The following table gives effective electron mass, formation energy and effective hole mass for 8 crystals of three elements, as calculated by the unnamed code at the r2SCAN+D4 level.

```
crystal             electron mass (mₑ)  formation energy (eV/atom)  hole mass (mₑ)
GaAlSb2 (Pmn2_1)                  0.16                       -0.22           0.141
B6P5N (P31m)                      0.32                       -0.45           0.366
AlGaS3 (R3c)                      0.50                       -1.01           0.625
AlAuS2 (P6_3/mmc)                 0.31                       -0.92           0.628
InCuSe2 (P6_3/mmc)                0.15                       -0.37           0.657
Bi4SeS5 (Pm)                      0.22                       -0.48           0.671
Li3SI (R3)                        0.35                       -1.48           0.771
SrCd2O3 (Immm)                    0.24                       -1.79           1.087
```

In most cases, the higher the formation energy, the smaller the effective hole mass. One exception: formation energy is -0.37 eV/atom for InCuSe2 and -1.01 eV/atom for AlGaS3, while effective hole mass is 0.657 mₑ for InCuSe2 and 0.625 mₑ for AlGaS3, so the effective hole mass of InCuSe2 is larger despite its higher formation energy. Formation energy: maximum -0.22 eV/atom for GaAlSb2, minimum -1.79 eV/atom for SrCd2O3.